### Calculated mean nearest-neighbour distance and minimum direct gap of crystals that contain germanium

Please find below the mean nearest-neighbour distance and minimum direct gap of 17 crystals that contain germanium, which I calculated with PBE in Quantum ESPRESSO.

| crystal | structure | mean nearest-neighbour distance (Å) | minimum direct gap (eV) |
|---|---|---|---|
| Ti2GeO6 | C222 | 1.78 | 3.71 |
| HfSi2GeO8 | Cm | 1.82 | 3.70 |
| HfZn4Si2GeN8 | P1 | 1.87 | 2.72 |
| GeS2 | I-42d | 2.25 | 2.54 |
| SiGe2Sn3O12 | P2 | 1.78 | 2.34 |
| MgGeO3 | I4/mcm | 1.95 | 2.23 |
| Ge3N4 | P31c | 1.85 | 2.02 |
| TiGe2SnO6 | Pmm2 | 1.97 | 2.00 |
| ZnGeSn2O4 | Cm | 2.06 | 1.83 |
| In6PtGe2O9 | Fm-3m | 2.06 | 1.60 |
| TiGeO4 | P2_1/c | 1.92 | 1.50 |
| SiGeSn2O8 | Pm | 1.92 | 1.21 |
| Zr2NiPtGe2 | P-4m2 | 2.59 | 0.71 |
| Si2Ge | I-4m2 | 2.40 | 0.62 |
| Ge2SnN4 | Imma | 1.98 | 0.50 |
| Ge2Sn2Te3Se | Cm | 2.87 | 0.45 |
| RuGe | zinc blende | 2.38 | 0.33 |

At 3.71 eV, the minimum direct gap of Ti2GeO6 is the largest in the table. That of RuGe, at 0.33 eV, is the smallest. The mean nearest-neighbour distance and the minimum direct gap tend to move in opposite directions: crystals with a larger mean nearest-neighbour distance mostly show a smaller minimum direct gap. An exception can be seen in GeS2, whose mean nearest-neighbour distance (2.25 Å) is larger than that of TiGeO4 (1.92 Å), while its minimum direct gap (2.54 eV) is larger than that of TiGeO4 (1.50 eV). Although the mean nearest-neighbour distance of HfSi2GeO8 and that of Ge3N4 are almost equal, at 1.82 Å and 1.85 Å, their minimum direct gap differs clearly: 3.70 eV against 2.02 eV.